# Computed values for crystals of four elements: shear modulus, bulk modulus and density

Using UPET with PET-OMat-S, the shear modulus, bulk modulus and density were calculated for 12 crystals of four elements, and the results are gathered in the table.

```
crystal              shear modulus (GPa)  bulk modulus (GPa)  density (g/cm³)
ZrMnOsW (I-4m2)                    65.64               212.5             13.8
Ta2NbCN2 (Ima2)                   168.08               291.5             11.6
In2Ni4CuAg (Pm)                    41.82               131.1              9.4
Co2Pd4SiGe2 (Pm)                   42.73               151.1              9.3
Co3PtSi2Sn2 (Pm)                   53.01               134.2              9.0
SrLaPd4Ge4 (P4/mmm)                30.23                84.2              7.8
Ti2NiIrSi4 (Pm)                    50.24               155.8              6.8
Ga2InB3N6 (P3m1)                   59.09               211.2              5.5
GaBAsN (R3m)                       92.75               129.3              5.4
Si4Ge3SnC8 (R3m)                  144.85               174.3              4.8
ZnSiAsP (R3m)                      25.77                67.8              3.9
Na3As2PH18 (P-3m1)                  7.17                19.4              2.0
```

There is a general trend for the bulk modulus to be higher where the shear modulus is higher. Still, there are departures from the trend, such as GaBAsN and Ti2NiIrSi4. Here GaBAsN has the higher shear modulus, at 92.75 GPa against 50.24 GPa, while its bulk modulus is lower, at 129.3 GPa against 155.8 GPa. Taken as a group, the 3 crystals that contain nitrogen show a mean shear modulus of 106.64 GPa. For the remaining crystals the mean is 51.27 GPa. The shear modulus spans from 7.17 GPa for Na3As2PH18 up to 168.08 GPa for Ta2NbCN2.